For 17 crystals that contain boron, the table gives volume per atom and density as calculated with PET-OMat-S in UPET. The formula alone fixes the mean atomic mass, so it is not a result of the calculations.

```
crystal             volume per atom (Å³)  mean atomic mass (u)  density (g/cm³)
AlIn2BAs4 (P3m1)                   24.06                  70.9             4.89
Al4BAs5 (R3m)                      21.70                  49.3             3.78
InBAsP (Ima2)                      19.40                  57.9             4.96
LiPt3B (P6/mmm)                    14.59                 120.6            13.73
Nb4BP2N (P-6m2)                    13.99                  57.3             6.80
B2AsP (Cm)                         12.86                  31.9             4.12
Al3B3SbP2N3 (P31m)                 12.55                  28.3             3.74
LuBO3 (R-3c)                       11.32                  46.8             6.86
Al3GaInBN6 (Cm)                    10.80                  30.0             4.62
RhB (NiAs type)                    10.24                  56.9             9.22
MgB6 (Pm-3m)                        9.91                  12.7             2.13
AlInFe4B4 (Cmmm)                    9.79                  40.8             6.92
BP (rock salt)                      9.70                  20.9             3.58
Fe7NiB4 (Amm2)                      9.01                  41.1             7.57
AlBN2 (Pmn2_1)                      8.14                  16.5             3.36
MnB2 (R-3m)                         7.65                  25.5             5.54
B4C (R-3m)                          7.43                  11.1             2.47
```

The volume per atom mostly rises with the mean atomic mass: a higher mean atomic mass tends to mean a larger volume per atom. Compare RhB with B2AsP: mean atomic mass 56.9 u against 31.9 u, volume per atom 10.24 Å³ against 12.86 Å³. The mean atomic mass of RhB is higher, and still its volume per atom is smaller. The largest volume per atom in the table belongs to AlIn2BAs4, 24.06 Å³, the smallest to B4C, 7.43 Å³. The mean atomic mass hardly differs between InBAsP (57.9 u) and RhB (56.9 u), while the volume per atom does (19.40 Å³ against 10.24 Å³).